**Crystals of four elements: Fermi velocity and maximum atomic spin moment**

For 15 crystals of four elements I have put together the Fermi velocity and maximum atomic spin moment below. None of these numbers are measured. They come from WC calculations run in FLEUR MaX-R8.1. The crystal structures themselves had been relaxed beforehand with a different method, PBEsol. Unlike the other columns, the mean atomic mass is simply worked out from the formula and is not a computed result.

```
crystal           mean atomic mass (u)  mean Fermi velocity (×10⁵ m/s)  max. spin moment of an atom (μB)
MnFeSO (R3m)                     39.71                            2.66                              3.59
MnCoNiPd (Pmm2)                  69.75                            2.63                              3.24
CdFeSO (R3m)                     54.08                            1.90                              3.23
FeCoRuSi (F-43m)                 60.98                            3.03                              2.81
CdFePtPb (P4mm)                 142.63                            2.68                              2.70
MnAlCdCu (P4mm)                  64.47                            4.72                              2.66
InFeCuMo (P4mm)                  82.54                            2.95                              2.17
CrFeAsP (P3m1)                   53.43                            3.16                              2.01
MnWAsP (P3m1)                    86.17                            3.48                              1.86
MnMoAsP (P3m1)                   64.20                            3.28                              1.81
TiCrCN (R3m)                     31.47                            2.39                              1.54
AlCoCuIr (I-4m2)                 85.42                            2.54                              1.29
AlCoNiRu (F-43m)                 61.42                            1.91                              0.94
AlCoNiCu (I-4m2)                 52.04                            1.82                              0.69
CoCuAgSn (F-43m)                 87.26                            4.58                              0.54
```

Of the crystals in the table, MnFeSO has the largest maximum atomic spin moment (3.59 μB) and CoCuAgSn the smallest maximum atomic spin moment (0.54 μB). I could not find any clear connection between the maximum atomic spin moment and the mean atomic mass in these crystals. The maximum atomic spin moment is almost identical for CdFePtPb and MnAlCdCu, at 2.70 μB and 2.66 μB. Their mean atomic mass is not: 142.63 u for CdFePtPb and 64.47 u for MnAlCdCu. If you separate out the 6 crystals that contain iron, their mean maximum atomic spin moment is 2.75 μB, compared with 1.62 μB for the rest.